Here we look at 14 crystals of space group R3m. For each of them the table gives the maximum zone-centre phonon frequency without LO shift and elastic constant C13, calculated with Stillinger-Weber in LAMMPS 22 Jul 2025.

```
crystal       max. phonon at Γ, no LO shift (cm⁻¹)  C13 (GPa)
Zn5TeS4                                        453       72.3
ZnHgS2                                         450       63.9
Zn5Hg2SeS6                                     458       62.2
Zn3Hg2Se3S2                                    427       47.2
Zn3Cd5SeS7                                     444       42.4
ZnHgSe2                                        317       38.6
Zn3Cd2Te2Se3                                   312       37.9
Cd5Hg2TeS6                                     372       36.6
Cd3Hg2SeS4                                     375       36.6
Cd2Hg5Se7                                      248       34.8
HgZnTe2                                        266       32.9
Zn3Cd2Te4Se                                    275       32.6
Cd5TeS4                                        372       31.7
Cd4Te2SeS                                      343       29.3
```

The maximum zone-centre phonon frequency without LO shift ranges from 248 cm⁻¹ for Cd2Hg5Se7 to 458 cm⁻¹ for Zn5Hg2SeS6. If we compare the maximum zone-centre phonon frequency without LO shift with the elastic constant C13, we see a general tendency for a higher maximum zone-centre phonon frequency without LO shift to come with a higher elastic constant C13. We should not read too much into this tendency. For Cd4Te2SeS the maximum zone-centre phonon frequency without LO shift is 343 cm⁻¹ and for Cd2Hg5Se7 it is 248 cm⁻¹, so Cd4Te2SeS has the higher maximum zone-centre phonon frequency without LO shift. Its elastic constant C13, however, is lower, at 29.3 GPa against 34.8 GPa. On average, the maximum zone-centre phonon frequency without LO shift is 410 cm⁻¹ for the 9 crystals that contain sulfur and 284 cm⁻¹ for the rest. Although ZnHgS2 and Zn3Cd5SeS7 differ little in maximum zone-centre phonon frequency without LO shift (450 cm⁻¹ against 444 cm⁻¹), their elastic constants C13 are clearly apart: 63.9 GPa against 42.4 GPa.